### Band gaps computed for a set of crystals of two elements

Calculations with PBEsol in PySCF gave the band gaps of the 8 crystals of two elements listed here. All structures used here had been relaxed beforehand with PBE. Unlike the other columns, the mean atomic mass was obtained from the formula alone.

\begin{tabular}{lrrr}
\hline
crystal & structure & band gap (eV) & mean atomic mass (u) \\
\hline
Cu2Pt & P-3m1 & 0.000 & 107.39 \\
YZn & CsCl type & 0.000 & 77.14 \\
LaBi & rock salt & 0.000 & 173.94 \\
BiSb & P2\_1/m & 0.000 & 165.37 \\
Si9Ge5 & C2 & 0.538 & 43.99 \\
InBr & CsCl type & 0.983 & 97.36 \\
AlSb & zinc blende & 1.112 & 74.37 \\
Ta2O5 & Cmmm & 2.051 & 63.13 \\
\hline
\end{tabular}

Crystals with a larger band gap mostly had a lower mean atomic mass. AlSb and Si9Ge5 did not follow this tendency. AlSb had the larger band gap of the two (1.112 eV against 0.538 eV), but its mean atomic mass of 74.37 u was higher than the 43.99 u of Si9Ge5.